**Crystals of the Cu3Au type and their elastic constant C12, lattice parameter a and shear modulus**

Table entries give the elastic constant C12, lattice parameter a and shear modulus for 15 crystals of the Cu3Au type. These values come from PET-OMat-S calculations carried out in UPET 0.3.1.

| crystal | C12 (GPa) | a (Å) | shear modulus (GPa) |
|---|---|---|---|
| NbRu3 | 200.52 | 3.9006 | 114.76 |
| NbRh3 | 176.30 | 3.8985 | 135.99 |
| HfRh3 | 172.09 | 3.9381 | 107.03 |
| Fe3Si | 162.83 | 3.5732 | 69.59 |
| Ni3Au | 158.53 | 3.6894 | 68.03 |
| Be3Ni | 150.95 | 3.2303 | 78.38 |
| Pd3Ge | 143.03 | 3.9308 | 57.42 |
| Fe3Ag | 122.41 | 3.7705 | 29.34 |
| Fe3Au | 118.12 | 3.7702 | 39.01 |
| InFe3 | 109.62 | 3.8121 | 53.70 |
| FeAg3 | 95.53 | 4.0596 | 15.56 |
| ZrZn3 | 82.22 | 4.0710 | 37.62 |
| LuAl3 | 37.35 | 4.2062 | 62.57 |
| LaPb3 | 34.15 | 4.9826 | 17.79 |
| La3Al | 28.01 | 4.9779 | 18.25 |

The elastic constant C12 and the shear modulus tend to increase together. The tendency does not hold for Fe3Ag and LuAl3. Of the two, Fe3Ag has the higher elastic constant C12, at 122.41 GPa compared with 37.35 GPa. Its shear modulus, however, is lower: 29.34 GPa compared with 62.57 GPa. The shear modulus ranges from 15.56 GPa for FeAg3 to 135.99 GPa for NbRh3.